**The maximum zone-centre phonon frequency without LO shift, longitudinal speed of sound and transverse speed of sound of crystals of space group C2/m**

I ran PET-OMat-S calculations in UPET 0.3.1 for 9 crystals of space group C2/m, and the table gives the maximum zone-centre phonon frequency without LO shift, longitudinal speed of sound and transverse speed of sound that came out of them.

| crystal | max. phonon at Γ, no LO shift (cm⁻¹) | longitudinal speed of sound (km/s) | transverse speed of sound (km/s) |
|---|---|---|---|
| Al5Ni | 384.62 | 6.38 | 3.153 |
| HfGeN2 | 634.61 | 4.93 | 2.805 |
| Sc2AlIn2N5 | 607.94 | 7.36 | 4.299 |
| TaCu5 | 237.72 | 4.39 | 2.016 |
| MgAlMo4 | 340.51 | 5.52 | 2.881 |
| Ag2SnPbS4 | 243.33 | 3.56 | 1.627 |
| Fe5CoNi4 | 282.71 | 5.52 | 2.920 |
| Sc5Al3N8 | 696.40 | 9.74 | 5.800 |
| Al5Ni2 | 377.23 | 6.19 | 3.119 |

A higher transverse speed of sound usually goes with a higher longitudinal speed of sound here. Averaged over the 3 crystals that contain nitrogen, the transverse speed of sound is 4.301 km/s, compared with 2.619 km/s for the remaining crystals. The highest transverse speed of sound in the table belongs to Sc5Al3N8, at 5.800 km/s, and the lowest to Ag2SnPbS4, at 1.627 km/s.